Crystals that contain niobium: calculated bulk modulus, volume per atom, Poisson's ratio and elastic constant C13

The following table contains calculated bulk modulus, volume per atom, Poisson's ratio and elastic constant C13 for 13 crystals that contain niobium. All calculations used PET-MAD-S 1.6 and were run in UPET 0.3.1.

| crystal | structure | bulk modulus (GPa) | volume per atom (Å³) | Poisson's ratio | C13 (GPa) |
|---|---|---|---|---|---|
| Nb2Mo2Si7Ge | P4mm | 169 | 14.07 | 0.14 | 68.1 |
| Nb2Ru | I4/mmm | 178 | 16.64 | 0.32 | 123.9 |
| Sc2TaNbN4 | P-6m2 | 249 | 10.76 | 0.20 | 122.5 |
| NbMo3C2N2 | P3m1 | 265 | 10.49 | 0.24 | 155.1 |
| HfNb2V2N5 | R3m | 254 | 10.18 | 0.32 | 206.7 |
| Hf2NbMoN4 | P-6m2 | 244 | 10.83 | 0.22 | 97.3 |
| Ta2NbV3N6 | P-6 | 309 | 10.51 | 0.24 | 136.8 |
| Hf2Nb3N5 | R-3m | 231 | 11.20 | 0.30 | 183.8 |
| Ti3NbAl2N2 | P3m1 | 148 | 13.38 | 0.19 | 97.7 |
| TaNbTe8 | P422 | 29 | 30.35 | 0.23 | 5.4 |
| Ta2Nb3P5 | R-3m | 154 | 16.43 | 0.34 | 124.7 |
| NbVSiC | R3m | 194 | 12.76 | 0.29 | 153.2 |
| NbAu3 | P4/mmm | 136 | 17.79 | 0.37 | 106.3 |

- The values of bulk modulus span the interval between 29 GPa, for TaNbTe8, and 309 GPa, for Ta2NbV3N6.
- Crystals with a higher bulk modulus generally have a smaller volume per atom, although the trend is not without exceptions.
- A comparison of Nb2Ru and Ti3NbAl2N2 runs against this tendency. Nb2Ru has the higher bulk modulus of the two (178 GPa against 148 GPa), while its volume per atom (16.64 Å³) is larger than that of Ti3NbAl2N2 (13.38 Å³).
- The mean bulk modulus is 243 GPa for the 7 crystals that contain nitrogen and 143 GPa for those that do not.